# Table of minimum direct gap and ionisation energy for films that contain magnesium

The table below lists the minimum direct gap and ionisation energy of 6 films that contain magnesium, calculated with PBE+D3(BJ) in SIESTA.

| crystal | crystal structure | film | minimum direct gap (eV) | ionisation energy (eV) |
|---|---|---|---|---|
| MgSiSb2(010) | Pna2_1 | 4.5 Å | 0.85 | 4.88 |
| MgSnN2(11-20) | R3m | 6.8 Å | 0.42 | 5.05 |
| MgZnO2(10-10) | R-3m | 3.5 Å | 1.53 | 5.11 |
| MgSiO3(0001) | R-3 | 9.2 Å | 5.04 | 5.30 |
| MgTe(10-10) | wurtzite | 4.0 Å | 3.00 | 5.63 |
| MgCdSeS(11-20) | P3m1 | 4.2 Å | 2.94 | 6.26 |

Minimum direct gap and ionisation energy follow each other loosely: the crystals with a larger minimum direct gap are mostly those with a higher ionisation energy. An exception is found for MgSiO3(0001) and MgCdSeS(11-20): MgSiO3(0001) has the larger minimum direct gap of the two (5.04 eV against 2.94 eV), yet its ionisation energy is lower (5.30 eV against 6.26 eV). The highest ionisation energy in the table is found for MgCdSeS(11-20) (6.26 eV), and the lowest ionisation energy for MgSiSb2(010) (4.88 eV).